Crystals with the bcc structure: volume per atom and Fermi velocity

Using VASP 6.6.1 at the SCAN level, we obtained the volume per atom and Fermi velocity of 18 crystals with the bcc structure, as listed below.

```json
[
  {"crystal": "Al", "volume per atom (Å³)": 16.7, "mean Fermi velocity (×10⁵ m/s)": 16.7},
  {"crystal": "In", "volume per atom (Å³)": 26.7, "mean Fermi velocity (×10⁵ m/s)": 15.5},
  {"crystal": "Au", "volume per atom (Å³)": 17.1, "mean Fermi velocity (×10⁵ m/s)": 14.6},
  {"crystal": "Ag", "volume per atom (Å³)": 17.1, "mean Fermi velocity (×10⁵ m/s)": 14.3},
  {"crystal": "W", "volume per atom (Å³)": 15.7, "mean Fermi velocity (×10⁵ m/s)": 8.9},
  {"crystal": "Mo", "volume per atom (Å³)": 15.6, "mean Fermi velocity (×10⁵ m/s)": 8.5},
  {"crystal": "Pt", "volume per atom (Å³)": 15.0, "mean Fermi velocity (×10⁵ m/s)": 8.4},
  {"crystal": "Ta", "volume per atom (Å³)": 17.5, "mean Fermi velocity (×10⁵ m/s)": 6.4},
  {"crystal": "Nb", "volume per atom (Å³)": 18.2, "mean Fermi velocity (×10⁵ m/s)": 5.7},
  {"crystal": "Co", "volume per atom (Å³)": 10.9, "mean Fermi velocity (×10⁵ m/s)": 5.3},
  {"crystal": "Ni", "volume per atom (Å³)": 10.4, "mean Fermi velocity (×10⁵ m/s)": 4.2},
  {"crystal": "Ru", "volume per atom (Å³)": 13.6, "mean Fermi velocity (×10⁵ m/s)": 4.1},
  {"crystal": "V", "volume per atom (Å³)": 13.2, "mean Fermi velocity (×10⁵ m/s)": 4.1},
  {"crystal": "Fe", "volume per atom (Å³)": 11.5, "mean Fermi velocity (×10⁵ m/s)": 4.1},
  {"crystal": "Ca", "volume per atom (Å³)": 43.2, "mean Fermi velocity (×10⁵ m/s)": 3.9},
  {"crystal": "Ti", "volume per atom (Å³)": 17.0, "mean Fermi velocity (×10⁵ m/s)": 3.1},
  {"crystal": "La", "volume per atom (Å³)": 37.8, "mean Fermi velocity (×10⁵ m/s)": 3.0},
  {"crystal": "Mn", "volume per atom (Å³)": 10.5, "mean Fermi velocity (×10⁵ m/s)": 2.8}
]
```

Of all entries, Ca has the largest volume per atom (43.2 Å³) and Ni the smallest (10.4 Å³). The volume per atom and the Fermi velocity do not appear to be related in any systematic way here. For Al and Ti, the volume per atom is nearly identical (16.7 Å³, 17.0 Å³), while the Fermi velocity differs clearly (16.7 ×10⁵ m/s, 3.1 ×10⁵ m/s).